## Selected crystals of space group Ibam: calculated lattice parameter a, density and lattice parameter b

This table contains calculated lattice parameter a, density and lattice parameter b for 8 crystals of space group Ibam. Method: r2SCAN+D3(BJ). Code: the unnamed code. The mean atomic mass is fixed by the formula and does not depend on the calculations.

| crystal | a (Å) | density (g/cm³) | mean atomic mass (u) | b (Å) |
|---|---|---|---|---|
| BeI2 | 6.027 | 4.2 | 88 | 11.392 |
| BeBr2 | 5.524 | 3.5 | 56 | 10.420 |
| BeCl2 | 5.178 | 2.0 | 27 | 9.737 |
| SiSe2 | 5.943 | 3.7 | 62 | 9.683 |
| SiS2 | 5.495 | 2.1 | 31 | 9.607 |
| SiTe2 | 6.775 | 4.5 | 94 | 9.553 |
| GeS2 | 5.939 | 2.9 | 46 | 8.915 |
| SnS2 | 6.280 | 3.5 | 61 | 8.646 |

Crystals with a higher mean atomic mass tend to have a larger lattice parameter a. Counter to this, BeI2 combines a higher mean atomic mass than SnS2 (88 u against 61 u) with a smaller lattice parameter a (6.027 Å against 6.280 Å). Mean lattice parameter a: 5.576 Å for the 3 crystals that contain beryllium, 6.086 Å for the rest. No crystal in the table exceeds SiTe2 in lattice parameter a (6.775 Å), and none falls below BeCl2 (5.178 Å). The lattice parameter a increases steadily down the group: SiS2 5.495 Å, GeS2 5.939 Å, SnS2 6.280 Å.